# Calculated Poisson's ratio and Young's modulus for crystals of three elements

Here we look at 10 crystals of three elements. For each one, the table gives the Poisson's ratio and Young's modulus, calculated with PBE using CP2K.

```
crystal,Poisson's ratio,Young's modulus (GPa)
RuBiO3 (R3c),0.338,147
AlCuTe2 (R-3m),0.308,72
LaPtBi (half-Heusler),0.308,89
In3Sb2As (I-4m2),0.281,52
Ga2InN3 (I-4m2),0.276,202
CsSrF3 (cubic perovskite),0.274,52
SrAs2O6 (P-31m),0.270,142
Li6MoO6 (R-3),0.269,118
NiPtAs4 (P2_1/c),0.262,174
Pb2TeSe (R-3m),0.244,65
```

If we compare the Poisson's ratio with the Young's modulus, no clear pattern appears. Knowing one of them here does not tell us much about the other. Looking only at the Poisson's ratio, we could hardly tell Ga2InN3 (0.276) from CsSrF3 (0.274). Their Young's modulus, however, is clearly different, with 202 GPa for Ga2InN3 and 52 GPa for CsSrF3. The crystal with the highest Poisson's ratio is RuBiO3 (0.338), and the one with the lowest Poisson's ratio is Pb2TeSe (0.244).